The table lists 8 crystals that contain gallium together with their volume per atom and net spin moment per atom. All values were calculated with PBE in VASP.

```
crystal,structure,volume per atom (Å³),net moment per atom (μB)
Cs4V2Ga7,R-3m,30.9,0.489
La3Ga5Co2Sn4,Immm,22.0,0.000
Mg3V2Ga,Fd-3m,19.0,0.000
ZrCr6GaSn5,P-6m2,16.7,0.000
CrGa8W,C2/m,15.8,0.170
SrGa8Ni4,I4/mmm,15.1,0.000
Cr6Al3Ga2,P6_3mc,14.2,0.000
Ce2AlGaO6,R-3,11.5,0.200
```

Does the net spin moment per atom follow the volume per atom? For these crystals, no clear pattern emerges. Measured volumes are usually slightly smaller than those from PBE. So the calculated densities are slightly too low.